Crystals of space group P3m1 that contain carbon, with calculated density and lattice parameter a

Calculations with rev-vdW-DF2 in VASP gave the density and lattice parameter a of the 13 crystals of space group P3m1 that contain carbon listed here.

| crystal | density (g/cm³) | a (Å) |
|---|---|---|
| SnPbSeC | 6.881 | 3.7033 |
| Si6GePb2C7 | 5.538 | 3.2187 |
| HfSnPbC | 9.325 | 3.5149 |
| Si3SnC2 | 4.195 | 3.0815 |
| Nb2Mo2P3C | 7.138 | 3.1692 |
| V4Ge3Sn2C3 | 5.766 | 3.1902 |
| TaSi5Ge3C3 | 5.309 | 3.0036 |
| Ti5Ge3Sn3C5 | 5.220 | 3.3588 |
| MoSnPbC | 8.659 | 3.3699 |
| PbAs2Se5C | 6.424 | 3.8038 |
| Si2SnC3 | 4.605 | 2.8715 |
| Pb3SeC | 9.318 | 3.8167 |
| TaSi4Ge2C3 | 5.641 | 3.0373 |

Crystals with a higher density tended to have a larger lattice parameter a as well. Not every crystal followed this tendency. Nb2Mo2P3C, with a density of 7.138 g/cm³, had a higher density than Ti5Ge3Sn3C5 (5.220 g/cm³), yet its lattice parameter a of 3.1692 Å was smaller than the 3.3588 Å of Ti5Ge3Sn3C5.